Calculated values of elastic constant C44 and elastic constant C33 across crystals of four elements

This data set lists the elastic constant C44 and elastic constant C33 of 13 crystals of four elements, all calculated with MACE-MPA-0 in MACE.

| crystal | structure | C44 (GPa) | C33 (GPa) |
|---|---|---|---|
| Cs2AuSbI6 | P4/mmm | 5.4 | 12.9 |
| MnZnAl9Mo | P-6m2 | 0.2 | 78.3 |
| Ba3ZnP2Se | P4/mmm | 12.4 | 82.3 |
| TiPbTeO2 | P4/mmm | 5.2 | 92.0 |
| Li2PbAsN | P4/mmm | 17.0 | 96.2 |
| Li4ZnAg2Si | R3m | 21.0 | 107.0 |
| LaEuAl6Ru4 | P6/mmm | 69.5 | 176.1 |
| Mn3Co3AsP2 | P-62m | 78.6 | 179.0 |
| Ni2Pd2SiGe | P-6m2 | 45.7 | 204.8 |
| GaCo2Pt2Ge | P-6m2 | 19.2 | 248.2 |
| Zr2NbW3N6 | P3m1 | 96.1 | 259.9 |
| Ti4FeCoIr2 | R-3m | 52.4 | 290.9 |
| CsGaRe2O6 | P4/mmm | 46.5 | 411.4 |

As a rule, though not without exceptions, the crystals whose elastic constant C33 is higher are also those whose elastic constant C44 is higher. Set against LaEuAl6Ru4, GaCo2Pt2Ge breaks the pattern: with 248.2 GPa its elastic constant C33 is higher than the 176.1 GPa of LaEuAl6Ru4, but with 19.2 GPa its elastic constant C44 is lower than the 69.5 GPa of LaEuAl6Ru4. Of all entries, CsGaRe2O6 has the highest elastic constant C33, at 411.4 GPa, while Cs2AuSbI6 has the lowest elastic constant C33, at 12.9 GPa.